The table lists net spin moment per atom, mean nearest-neighbour distance and formation energy for 15 crystals that contain nickel. All values were calculated at the r2SCAN level with the unnamed plane-wave code.

| crystal | net moment per atom (μB) | mean nearest-neighbour distance (Å) | formation energy (eV/atom) |
|---|---|---|---|
| Fe4CoNi2Pt (P4/mmm) | 1.93 | 2.508 | -0.145 |
| FeCoNi4Pt3 (Cm) | 1.03 | 2.543 | -0.164 |
| FeNi6Pt (Cmmm) | 0.99 | 2.477 | -0.092 |
| FeNi4Pt3 (I4/mmm) | 0.94 | 2.603 | -0.172 |
| Co2NiPt5 (I4/mmm) | 0.85 | 2.696 | -0.140 |
| CoNiPt4 (P4/mmm) | 0.76 | 2.613 | -0.141 |
| CoNiPt4 (P4/nmm) | 0.74 | 2.612 | -0.150 |
| NiCl (rock salt) | 0.50 | 2.474 | -0.176 |
| CoNiSn2 (Pmma) | 0.27 | 2.536 | -0.062 |
| MgCd2NiO4 (P3m1) | 0.26 | 2.027 | -1.449 |
| SrVNiAs2 (I-4m2) | 0.23 | 2.593 | -0.850 |
| Al2Ni3Pt3 (Fmmm) | 0.23 | 2.605 | -0.636 |
| La2TiNiO6 (Fm-3m) | 0.20 | 2.095 | -3.142 |
| Na4AlGaNi2F14 (C2/m) | 0.18 | 1.954 | -2.972 |
| Mn2NiO3 (P-3m1) | 0.00 | 2.153 | -1.644 |

Crystals with a higher formation energy mostly have a larger net spin moment per atom as well. The tendency does not hold for CoNiSn2 compared with FeCoNi4Pt3. CoNiSn2 has the higher formation energy, -0.062 eV/atom against -0.164 eV/atom. Its net spin moment per atom of 0.27 μB is still smaller than the 1.03 μB of FeCoNi4Pt3. Among the entries, 4 contain iron. Their net spin moment per atom averages 1.22 μB, while the other crystals average 0.38 μB.